For 10 crystals that contain mercury, the volume per atom and density of states near the Fermi level were computed with LDA. The program used was VASP 6.6.1. The table summarises the results. The mean atomic mass given in the table is not a result of the calculations. It follows directly from the chemical formula. LDA usually gives volumes slightly smaller than measured ones, and so densities that are slightly too high. Not every crystal in this list is known to be makeable. Calculations of this kind cannot decide that, and some of these crystals exist only on paper.

```
crystal            volume per atom (Å³)  mean atomic mass (u)  DOS within 0.2 eV of the Fermi level (states/eV per atom)
HgCdTe2 (P4/mmm)                   26.4                 142.1                                                      0.470
CsHg4As3 (P4/mmm)                  25.5                 145.0                                                      0.384
MgHgTeSe (P4/mmm)                  23.8                 107.9                                                      0.270
CdHgPF (P-6m2)                     20.3                  90.7                                                      0.137
CdHgS2 (R-3m)                      19.6                  94.3                                                      0.307
ZnHgSeS (P4/mmm)                   19.1                  94.3                                                      0.297
Cd4HgRh2Si (R3m)                   18.6                 110.5                                                      0.378
MgCuHg (Imma)                      17.1                  96.1                                                      0.315
Ag4HgRh2Si (R3m)                   15.3                 108.2                                                      0.507
CdHgO2 (P4/nmm)                    13.3                  86.2                                                      0.131
```

Among these crystals, the density of states near the Fermi level is highest for Ag4HgRh2Si and lowest for CdHgO2, with values of 0.507 states/eV per atom and 0.131 states/eV per atom respectively. In most cases, a crystal whose density of states near the Fermi level is higher also has a mean atomic mass that is higher. Not every crystal fits this picture. For CdHgS2 the density of states near the Fermi level is 0.307 states/eV per atom, which is higher than the 0.270 states/eV per atom of MgHgTeSe, but for MgHgTeSe the mean atomic mass is 107.9 u, and that of CdHgS2, 94.3 u, is lower. For CsHg4As3 the density of states near the Fermi level is 0.384 states/eV per atom and for Cd4HgRh2Si it is 0.378 states/eV per atom, almost the same value. The mean atomic mass, on the other hand, is 145.0 u for CsHg4As3 and 110.5 u for Cd4HgRh2Si.